## Table of effective electron mass and band gap: crystals of space group C2/c

The table below lists the effective electron mass and band gap of 13 crystals of space group C2/c, as calculated with PBEsol in VASP 6.6.1.

```
crystal    electron mass (mₑ)  band gap (eV)
NbAg3O4                   2.0            0.9
NaFeSn2O6                 1.9            0.5
PdSeO4                    1.7            1.3
Li2TaNbO6                 1.7            3.8
InCuW2O8                  1.3            0.7
ZnSi2SnO6                 1.1            3.2
RbSbO2                    1.0            2.1
CsSbO2                    0.9            2.4
TaAsO5                    0.8            3.5
KSbO2                     0.7            1.8
LaScHf2O7                 0.6            4.1
LiMgBO3                   0.5            4.6
Na3ICl2                   0.3            3.8
```

The largest effective electron mass in the table belongs to NbAg3O4, at 2.0 mₑ, and the smallest to Na3ICl2, at 0.3 mₑ. There is a tendency for effective electron mass and band gap to run in opposite directions: a larger effective electron mass generally comes with a smaller band gap. Compare Li2TaNbO6 with KSbO2. The effective electron mass of Li2TaNbO6 is 1.7 mₑ, that of KSbO2 0.7 mₑ, and yet the band gap of Li2TaNbO6 (3.8 eV) is larger than that of KSbO2 (1.8 eV). In the series KSbO2 0.7 mₑ, RbSbO2 1.0 mₑ, CsSbO2 0.9 mₑ, only one element changes, moving down its group, but the effective electron mass neither rises nor falls all the way.